**Calculated band gaps for a set of crystals that contain calcium**

Below are HSE06 values of band gaps for 9 crystals that contain calcium, obtained with PySCF. Before these calculations, each structure was relaxed with PBEsol. Unlike the other columns, the mean atomic mass is fixed by the formula alone.

```
crystal   structure  band gap (eV)  mean atomic mass (u)
CaCl2      fluorite           6.41                    37
SrCaO2        P-6m2           4.66                    40
CaS       rock salt           3.53                    36
Ca2TeSe      P4/mmm           2.51                    72
Ca4Te3Se      Pm-3m           2.48                    78
RbCaSb       P4/nmm           2.26                    82
RbCaAs       P4/nmm           2.13                    67
Ca3SnSe       Pm-3m           0.34                    64
CaSnTe2      P4/mmm           0.25                   103
```

Crystals with a larger band gap mostly have a lower mean atomic mass. An exception is Ca4Te3Se: its band gap is larger than that of Ca3SnSe (2.48 eV against 0.34 eV), yet its mean atomic mass is higher (78 u against 64 u). CaCl2 has the largest band gap (6.41 eV), CaSnTe2 the smallest (0.25 eV).